Using PW91 in Quantum ESPRESSO, we computed the density, density of states near the Fermi level and volume per atom of 9 crystals that contain niobium. The table summarizes these results.

```
crystal            density (g/cm³)  DOS within 0.2 eV of the Fermi level (states/eV per atom)  volume per atom (Å³)
TaNbW2 (P4/mmm)               15.7                                                        0.7                  17.0
TaNbC2 (P-6m2)                10.6                                                        0.8                  11.6
HfNb2N3 (P-3m1)               10.1                                                        0.4                  11.1
NbN (NiAs type)                8.3                                                        0.2                  10.7
ZrNb2N3 (P-3m1)                7.9                                                        0.4                  11.2
ZrNbN2 (P4/mmm)                7.7                                                        0.5                  11.5
TiNb2N3 (P-3m1)                7.3                                                        0.4                  10.4
NbN (zinc blende)              6.6                                                        0.7                  13.5
NbS (NiAs type)                6.5                                                        1.3                  16.0
```

Among these crystals, the density of states near the Fermi level is highest for NbS (1.3 states/eV per atom). It is lowest for NbN (NiAs type) (0.2 states/eV per atom). We observe a positive trend between the volume per atom and the density of states near the Fermi level. Exceptions may occur. The trend does not hold for TaNbW2 and TaNbC2. TaNbW2 has a volume per atom of 17.0 Å³, which is larger than the 11.6 Å³ of TaNbC2. Its density of states near the Fermi level of 0.7 states/eV per atom is still lower than the 0.8 states/eV per atom of TaNbC2. We separate the 6 crystals that contain nitrogen from the rest. Their mean density of states near the Fermi level is 0.4 states/eV per atom, against 0.9 states/eV per atom for the others.